**Calculated distance to the site's neighbours, density of states near the Fermi level and change in volume per atom of point defects in crystals that contain palladium**

Calculated values of distance to the site's neighbours, density of states near the Fermi level and change in volume per atom are given below for 14 point defects in crystals that contain palladium. All were obtained with PBEsol in VASP 6.6.1.

<table>
<tr><th>crystal</th><th>crystal structure</th><th>defect</th><th>mean distance to neighbours (Å)</th><th>DOS within 0.4 eV of the Fermi level (states/eV per atom)</th><th>change in volume (%)</th></tr>
<tr><td>NiPd2PtSi4</td><td>P4mm</td><td>6.25% Sb, −2.4% biaxial strain in the (001) plane</td><td>2.676</td><td>0.314</td><td>1.856</td></tr>
<tr><td>Co2Pd</td><td>P-6m2</td><td>12.5% Au</td><td>2.627</td><td>1.050</td><td>1.011</td></tr>
<tr><td>SrPd2</td><td>cubic Laves</td><td>Co-doped, cell of 24 atoms</td><td>2.637</td><td>0.582</td><td>-1.258</td></tr>
<tr><td>SrPd2Ge2</td><td>I4/mmm</td><td>25% As</td><td>2.551</td><td>0.532</td><td>-0.245</td></tr>
<tr><td>PdSe2</td><td>Pa-3</td><td>As-doped, cell of 24 atoms</td><td>2.508</td><td>0.551</td><td>-0.357</td></tr>
<tr><td>ZrTiPd2Si4</td><td>Pm</td><td>25% Ge</td><td>2.706</td><td>0.444</td><td>2.815</td></tr>
<tr><td>NiPd</td><td>R-3m</td><td>6.25% Co</td><td>2.610</td><td>1.441</td><td>0.054</td></tr>
<tr><td>PdPtSiGe</td><td>Pm</td><td>12.5% Ga</td><td>2.662</td><td>0.267</td><td>-0.287</td></tr>
<tr><td>PdPt3Si4</td><td>Pm</td><td>8.33% Ni, +1% biaxial strain in the (010) plane</td><td>2.602</td><td>0.270</td><td>-1.084</td></tr>
<tr><td>Pd2Si</td><td>P-62m</td><td>16.7% Ge</td><td>2.626</td><td>0.224</td><td>1.058</td></tr>
<tr><td>ZrTi2PdSi4</td><td>Pm</td><td>12.5% Ge</td><td>2.648</td><td>0.482</td><td>1.184</td></tr>
<tr><td>Pd</td><td>fcc</td><td>Pt-doped, cell of 27 atoms</td><td>2.740</td><td>1.731</td><td>0.081</td></tr>
<tr><td>Au2PdSn3</td><td>P-3m1</td><td>25% Zn</td><td>2.760</td><td>0.378</td><td>0.905</td></tr>
<tr><td>InPd</td><td>R-3m</td><td>Sn-doped, cell of 32 atoms</td><td>2.945</td><td>0.391</td><td>0.147</td></tr>
</table>

- At the ends of the range of the density of states near the Fermi level stand Pt-doped Pd (1.731 states/eV per atom) and Pd2Si with 16.7% Ge (0.224 states/eV per atom).
- No consistent tendency linking the density of states near the Fermi level to the change in volume per atom is observed in the table.
- If the table is divided, the 6 crystals that contain silicon give a mean density of states near the Fermi level of 0.334 states/eV per atom, and the others give 0.832 states/eV per atom.